We compute the volume per atom, effective electron mass and minimum direct gap of 16 crystals that contain indium with PBEsol, using VASP, and collect the results in the table below. The mean atomic mass column reflects the composition only and is not a result of the calculations.

| crystal | structure | volume per atom (Å³) | electron mass (mₑ) | mean atomic mass (u) | minimum direct gap (eV) |
|---|---|---|---|---|---|
| RbSrInP2 | P-4m2 | 35.85 | 0.207 | 69.97 | 0.636 |
| Al2Ga3InAs6 | Cm | 23.64 | 0.043 | 68.96 | 0.497 |
| In2BrN | R3m | 23.51 | 0.082 | 80.89 | 0.544 |
| InAg7S4 | C2/m | 23.30 | 0.184 | 83.18 | 0.982 |
| AlGa2In3P6 | C2 | 22.67 | 0.107 | 58.06 | 1.174 |
| ScInN2 | I-42d | 14.84 | 0.449 | 46.95 | 2.312 |
| LaInO3 | Pnma | 13.93 | 0.473 | 60.35 | 2.897 |
| Sc3AlIn2N6 | P31m | 13.78 | 0.234 | 39.63 | 1.909 |
| Y6ScInN8 | R-3m | 13.68 | 0.265 | 50.33 | 0.772 |
| In4GeO8 | C2/m | 13.27 | 0.204 | 50.76 | 1.304 |
| In8SiGeO16 | P-1 | 13.11 | 0.215 | 49.05 | 1.141 |
| MgZn2In2O6 | R3m | 12.78 | 0.187 | 43.70 | 0.904 |
| AlIn3O6 | Pm | 12.15 | 0.160 | 46.74 | 0.763 |
| YSc3In2B3N9 | P31m | 11.07 | 1.190 | 33.99 | 2.112 |
| Al7InN8 | P3m1 | 11.04 | 0.473 | 25.98 | 1.416 |
| GaInO3 | I4/mcm | 10.83 | 0.138 | 46.51 | 0.499 |

The volume per atom ranges from 10.83 Å³ for GaInO3 to 35.85 Å³ for RbSrInP2. A higher mean atomic mass mostly goes with a larger volume per atom in this set. In4GeO8 and ScInN2 illustrate a departure: the mean atomic mass is 50.76 u for In4GeO8 and 46.95 u for ScInN2, but the volume per atom of In4GeO8 (13.27 Å³) is smaller than that of ScInN2 (14.84 Å³).